Below: minimum direct gaps for 12 crystals of space group Pmm2 that contain selenium, as calculated with HSE06@PBE in GPAW. Structures used here came from an earlier relaxation with PBEsol. Unlike the other columns, the mean atomic mass followed directly from the formula.

| crystal | mean atomic mass (u) | minimum direct gap (eV) |
|---|---|---|
| MgCdSeS | 61.9 | 2.562 |
| ZnBeCd2Se4 | 76.9 | 2.093 |
| Zn6Te2SeS3 | 68.6 | 2.089 |
| BeCd2PbSe4 | 94.6 | 1.978 |
| LiZr2BiSe6 | 87.2 | 1.906 |
| ZnCdTeSe | 96.1 | 1.355 |
| La2HSe2I | 93.9 | 1.320 |
| Li2HfPbSe4 | 89.4 | 1.302 |
| Y2HSe2I | 77.3 | 1.263 |
| MgHgTeSe | 107.9 | 1.209 |
| ZrHf3Se8 | 104.9 | 1.094 |
| MgZnHg2Se4 | 100.8 | 0.982 |

The minimum direct gap was largest for MgCdSeS (2.562 eV) and smallest for MgZnHg2Se4 (0.982 eV). The table showed a tendency for the minimum direct gap to be smaller in crystals whose mean atomic mass was higher. Against this tendency, the minimum direct gap of BeCd2PbSe4 (1.978 eV) was larger than that of Y2HSe2I (1.263 eV), even though BeCd2PbSe4 had the higher mean atomic mass (94.6 u against 77.3 u). The comparison of ZnCdTeSe with Li2HfPbSe4 likewise gave an exception. With 96.1 u, ZnCdTeSe had the higher mean atomic mass (89.4 u for Li2HfPbSe4), but its minimum direct gap (1.355 eV) was larger than that of Li2HfPbSe4 (1.302 eV).

These calculations did not show whether all of these crystals can be made. Some of them exist only on paper.